# Calculated surface energy and mean nearest-neighbour distance for films that contain silicon

For 8 films that contain silicon, the table gives the surface energy and mean nearest-neighbour distance as calculated in UPET at the PET-MAD-S 1.6 level.

```
crystal,crystal structure,film,surface energy (J/m²),mean nearest-neighbour distance (Å)
TiSi(100),Pnma,6.5 Å,2.7,2.4400
W2MoSi5Ge(010),Cm,9.1 Å,2.1,2.5385
SnSiO4(010),Cmmm,13.0 Å,1.4,1.8449
Mo2Si3Ge(010),Amm2,6.8 Å,2.0,2.5452
TiNbSi4(100),Pmma,3.6 Å,1.7,2.4455
Li2SiO3(110),Cmc2_1,9.3 Å,1.1,1.6907
NbSiC2(10-10),P6_3mc,8.2 Å,1.8,1.9004
CoRuSi2(110),P4/mmm,8.2 Å,1.3,2.3596
```

Of all entries, TiSi(100) has the highest surface energy (2.7 J/m²) and Li2SiO3(110) the lowest surface energy (1.1 J/m²). The mean nearest-neighbour distance and the surface energy tend to rise together: a larger mean nearest-neighbour distance usually comes with a higher surface energy.

Mo2Si3Ge(010) and TiSi(100) go against this tendency. Mo2Si3Ge(010) has the larger mean nearest-neighbour distance (2.5452 Å against 2.4400 Å), yet its surface energy is lower: 2.0 J/m² against 2.7 J/m². TiSi(100) and TiNbSi4(100) share almost the same mean nearest-neighbour distance (2.4400 Å and 2.4455 Å). The surface energy still differs clearly, 2.7 J/m² for TiSi(100) against 1.7 J/m² for TiNbSi4(100).